We used MACE with MACE-MPA-0 to calculate the outward shift of the neighbours, maximum shift of a host atom and defect formation energy of 11 point defects in crystals that contain platinum. The table shows the values.

```
crystal	crystal structure	defect	mean outward shift of neighbours (Å)	max. shift of a host atom (Å)	defect formation energy (eV)
TiPtSn	half-Heusler	Pt vacancy, cell of 23 atoms	-0.1	0.193	3.54
PtSn2Se3S3	–	S-on-Sn antisite (next to 3 S and 3 Se), sheet, cell of 27 atoms	-0.1	0.159	2.52
CoNiPt2	Cmmm	Ni vacancy, cell of 31 atoms	0.0	0.038	1.16
Mn2Ni3Pt3	P4mm	Ni-on-Pt antisite (next to 4 Mn, 4 Ni and 4 Pt), cell of 32 atoms	0.0	0.054	0.55
Al3CuPt	P3m1	Cu-on-Pt antisite, cell of 30 atoms	0.0	0.033	2.14
Fe6CoPt	R-3m	Pt vacancy, cell of 31 atoms	-0.1	0.146	2.53
Mn3Ni2PtSb3	P3m1	Sb vacancy (next to 6 Mn, 1 Ni and 3 Pt), cell of 35 atoms	-0.1	0.114	2.99
Al4Co2PtRu	Cmmm	Co-on-Pt antisite, −1.5% biaxial strain in the (001) plane, cell of 32 atoms	0.0	0.073	0.96
PtRu2	Immm	Pt vacancy, cell of 26 atoms	0.0	0.104	2.39
FeNi2Pt	Cmmm	Fe vacancy, cell of 31 atoms	0.0	0.043	1.26
YGa3Pt	I-4m2	Y-on-Pt antisite, cell of 25 atoms	0.2	0.204	2.31
```

The maximum shift of a host atom and the defect formation energy tend to rise together. The tendency does not hold for the Y-on-Pt antisite in YGa3Pt and the Sb vacancy in Mn3Ni2PtSb3. Although the maximum shift of a host atom of the Y-on-Pt antisite in YGa3Pt is larger (0.204 Å against 0.114 Å), its defect formation energy is lower (2.31 eV against 2.99 eV). Averaged over the 4 crystals that contain nickel, the maximum shift of a host atom is 0.062 Å. The other crystals average 0.130 Å. Each defect is neutral, and its energy is for atoms exchanged with the pure elements.